**Substitution energy, maximum gap near the Fermi level and maximum atomic spin moment for a set of tantalum-doped crystals that contain oxygen**

Listed below are 14 tantalum-doped crystals that contain oxygen together with their substitution energy, maximum gap near the Fermi level and maximum atomic spin moment, as calculated in VASP at the PBEsol level.

```
crystal    crystal structure                      defect  substitution energy (eV)  max. gap near the Fermi level (eV)  max. spin moment of an atom (μB)
MnMoB2O6                 R-3  Ta-doped, cell of 40 atoms                      -3.1                                 0.7                               4.4
ZrO2                P4_2/nmc  Ta-doped, cell of 24 atoms                       3.4                                 3.8                               0.5
Zr3GeO8                I-42m  Ta-doped, cell of 24 atoms                       3.3                                 3.6                               0.5
ZrHf2TiO8              P-42m  Ta-doped, cell of 48 atoms                       3.0                                 3.2                               0.4
Hf3TiO8                I-42m  Ta-doped, cell of 24 atoms                       3.0                                 3.3                               0.4
ZrHfTi2O8                 P2  Ta-doped, cell of 24 atoms                       1.4                                 3.0                               0.3
NaLiCrO4                Cmcm  Ta-doped, cell of 28 atoms                      -0.1                                 2.5                               0.2
TiWO5                     Cc  Ta-doped, cell of 28 atoms                      -0.6                                 2.0                               0.2
MgTiO3                   R3c  Ta-doped, cell of 40 atoms                       1.5                                 3.4                               0.2
WSnO5                     Pm  Ta-doped, cell of 28 atoms                      -1.1                                 1.8                               0.1
Li2WO4                spinel  Ta-doped, cell of 28 atoms                       0.9                                 4.4                               0.1
MgMoO4                  P2/c  Ta-doped, cell of 24 atoms                      -0.6                                 2.6                               0.1
MgTi2CdO6                 R3  Ta-doped, cell of 40 atoms                       1.5                                 3.2                               0.1
Ba2ZnWO6               Fm-3m  Ta-doped, cell of 40 atoms                      -0.2                                 2.8                               0.1
```

- The maximum gap near the Fermi level ranges from 0.7 eV for Ta-doped MnMoB2O6 up to 4.4 eV for Ta-doped Li2WO4.
- There is a tendency, rather than a strict rule, for a larger maximum gap near the Fermi level to accompany a higher substitution energy.
- The trend does not hold for Ta-doped Li2WO4 and Ta-doped ZrHf2TiO8. Although the maximum gap near the Fermi level of Ta-doped Li2WO4 is larger (4.4 eV against 3.2 eV), its substitution energy of 0.9 eV is lower than the 3.0 eV of Ta-doped ZrHf2TiO8.

The energies below are for neutral defects, where atoms are exchanged with the pure elements.